# Minimum optical phonon frequency and lattice parameter a for crystals of space group P6_3mc

The table below gives the minimum optical phonon frequency and lattice parameter a of 12 crystals of space group P6_3mc, which I calculated with PET-OMat-S+D3(BJ) in UPET.

```json
[
  {"crystal": "In2SbI", "min. optical phonon at Γ (cm⁻¹)": 13.08, "a (Å)": 4.59},
  {"crystal": "Ga2TeSe", "min. optical phonon at Γ (cm⁻¹)": 17.35, "a (Å)": 3.94},
  {"crystal": "In2SeS", "min. optical phonon at Γ (cm⁻¹)": 18.81, "a (Å)": 3.97},
  {"crystal": "Ga2SeS", "min. optical phonon at Γ (cm⁻¹)": 19.82, "a (Å)": 3.69},
  {"crystal": "Al2SeS", "min. optical phonon at Γ (cm⁻¹)": 24.48, "a (Å)": 3.64},
  {"crystal": "SnSeS", "min. optical phonon at Γ (cm⁻¹)": 25.37, "a (Å)": 3.75},
  {"crystal": "TaInC2", "min. optical phonon at Γ (cm⁻¹)": 43.77, "a (Å)": 3.55},
  {"crystal": "NbInC2", "min. optical phonon at Γ (cm⁻¹)": 49.05, "a (Å)": 3.56},
  {"crystal": "NaFeN", "min. optical phonon at Γ (cm⁻¹)": 54.78, "a (Å)": 3.00},
  {"crystal": "ZnS", "min. optical phonon at Γ (cm⁻¹)": 56.41, "a (Å)": 3.80},
  {"crystal": "NbGaC2", "min. optical phonon at Γ (cm⁻¹)": 67.34, "a (Å)": 3.41},
  {"crystal": "TiGeC2", "min. optical phonon at Γ (cm⁻¹)": 77.14, "a (Å)": 3.26}
]
```

Of all entries, TiGeC2 shows the highest minimum optical phonon frequency (77.14 cm⁻¹) and In2SbI the lowest (13.08 cm⁻¹). Crystals with a higher minimum optical phonon frequency mostly have a smaller lattice parameter a. ZnS goes against this. Its minimum optical phonon frequency is higher than that of Al2SeS (56.41 cm⁻¹ against 24.48 cm⁻¹), yet its lattice parameter a is larger (3.80 Å against 3.64 Å). Down the group, the minimum optical phonon frequency drops steadily: Al2SeS 24.48 cm⁻¹, Ga2SeS 19.82 cm⁻¹, In2SeS 18.81 cm⁻¹.